The following table contains Fermi velocity and density of states near the Fermi level for 11 crystals that contain zinc. The values were calculated with VASP 6.6.1 at the PBEsol level. No calculation is required for the mean atomic mass, which is determined by the formula.

| crystal | mean Fermi velocity (×10⁵ m/s) | DOS within 0.2 eV of the Fermi level (states/eV per atom) | mean atomic mass (u) |
|---|---|---|---|
| Zr2ZnPt (P4mm) | 4.2 | 0.606 | 110.7 |
| CaLiZn2 (F-43m) | 4.4 | 0.600 | 44.4 |
| ZnInAs (half-Heusler) | 8.5 | 0.323 | 85.0 |
| ZnRe2 (I4/mmm) | 5.2 | 0.377 | 145.9 |
| Zn3Pd (P-6m2) | 7.9 | 0.320 | 75.6 |
| ZnPbTeS (P4/mmm) | 5.6 | 0.339 | 108.1 |
| Ti2ZnSn (Pmmm) | 3.2 | 0.767 | 70.0 |
| ZnSnSb2 (P-4m2) | 6.2 | 0.304 | 106.9 |
| Sc2ZnPt (Heusler) | 4.4 | 0.555 | 87.6 |
| ZnHgTeSe (Amm2) | 8.0 | 0.216 | 118.1 |
| ZnFeCo2 (P4/mmm) | 2.7 | 0.653 | 59.8 |

The density of states near the Fermi level is mostly lower where the Fermi velocity is higher. This tendency is not followed by ZnInAs and ZnSnSb2. Although ZnInAs has the higher Fermi velocity (8.5 ×10⁵ m/s against 6.2 ×10⁵ m/s), its density of states near the Fermi level is higher (0.323 states/eV per atom against 0.304 states/eV per atom). The Fermi velocity ranges from 2.7 ×10⁵ m/s for ZnFeCo2 to 8.5 ×10⁵ m/s for ZnInAs.